Listed below are 9 films that contain niobium. For each, the surface energy and mean nearest-neighbour distance were obtained by calculation with PBEsol in the unnamed plane-wave code.

| crystal | crystal structure | film | surface energy (J/m²) | mean nearest-neighbour distance (Å) |
|---|---|---|---|---|
| TaNbO5(010) | P2_1/m | 3.8 Å | 0.606 | 1.8479 |
| TiNbO4(100) | I-4m2 | 3.9 Å | 0.607 | 1.8657 |
| NbAlO4(100) | P2_1 | 14.6 Å | 1.259 | 1.8770 |
| NbGaO4(001) | P2/c | 7.4 Å | 1.382 | 1.8882 |
| TiNbCN(11-20) | R3m | 9.2 Å | 3.091 | 2.0740 |
| TiTaNb2C4(110) | P4mm | 11.1 Å | 1.782 | 2.1324 |
| HfTaNbC3(100) | Imm2 | 9.5 Å | 3.664 | 2.1592 |
| NbSi2(11-20) | P6_422 | 6.4 Å | 2.297 | 2.5421 |
| Nb2Au3(110) | I4/mmm | 4.1 Å | 1.866 | 2.7443 |

The highest surface energy in the table belongs to HfTaNbC3(100), with 3.664 J/m², and the lowest to TaNbO5(010), with 0.606 J/m². Crystals with a higher surface energy tend to have a larger mean nearest-neighbour distance as well. Of TiNbCN(11-20) and Nb2Au3(110), it is TiNbCN(11-20) that has the higher surface energy (3.091 J/m², against 1.866 J/m² for Nb2Au3(110)). Its mean nearest-neighbour distance, however, is smaller: 2.0740 Å against 2.7443 Å.